Crystals with the diamond structure: density and volume per atom

For 9 crystals with the diamond structure, the density and volume per atom were calculated with PBE+SOC. The calculations were run in VASP 6.6.1, and the results are collected in the table.

\begin{tabular}{lrr}
\hline
crystal & density (g/cm³) & volume per atom (Å³) \\
\hline
Bi & 6.924 & 50.12 \\
Hg & 7.543 & 44.16 \\
Sb & 4.723 & 42.81 \\
Sn & 5.329 & 36.99 \\
Au & 11.382 & 28.74 \\
As & 4.356 & 28.56 \\
Ge & 5.045 & 23.91 \\
Si & 2.278 & 20.47 \\
C & 3.502 & 5.70 \\
\hline
\end{tabular}

In general, the density is higher where the volume per atom is larger. Bi and Au go against this. Although the volume per atom of Bi (50.12 Å³) is larger than that of Au (28.74 Å³), a lower density is obtained for Bi: 6.924 g/cm³ against 11.382 g/cm³. For the densities on this page, the mean atomic mass (in u) is divided by the volume per atom (in Å³), and the result is multiplied by 1.6605 to express it in g/cm³. Of all crystals in the table, C has the smallest volume per atom (5.70 Å³) and Bi the largest (50.12 Å³).